**Titanium-doped crystals and their calculated distance to the site's neighbours and change in volume per atom**

The table below lists the distance to the site's neighbours and change in volume per atom of 11 titanium-doped crystals, all of which were calculated with PBEsol in the unnamed plane-wave code.

```
crystal     crystal structure                      defect  mean distance to neighbours (Å)  change in volume (%)
Mg2AlAgTe4              I-42m  Ti-doped, cell of 40 atoms                           2.6684                 0.361
TaAs                   I4_1md  Ti-doped, cell of 36 atoms                           2.5743                −0.244
TaV2              cubic Laves  Ti-doped, cell of 24 atoms                           2.5574                 0.805
ZrAl3                  I4/mmm  Ti-doped, cell of 32 atoms                           2.8476                −1.111
Y2O3                    P-3m1  Ti-doped, cell of 45 atoms                           2.3569                −0.740
NbN                    I4_1md  Ti-doped, cell of 36 atoms                           2.2025                −0.698
Hf2Ta3NbN6              P-6m2  Ti-doped, cell of 48 atoms                           2.1704                −0.400
TaC                 rock salt  Ti-doped, cell of 54 atoms                           2.2035                −0.314
MnFeNi2                  Pmmm  Ti-doped, cell of 32 atoms                           2.5233                 0.655
AlGa2InAs4              P-4m2  Ti-doped, cell of 32 atoms                           2.4929                −0.892
Hf5Ge3               P6_3/mcm  Ti-doped, cell of 32 atoms                           3.1648                −0.550
```

As far as this table shows, the change in volume per atom and the distance to the site's neighbours vary independently of each other. The largest change in volume per atom in the table belongs to Ti-doped TaV2 (0.805 %), and the smallest to Ti-doped ZrAl3 (−1.111 %).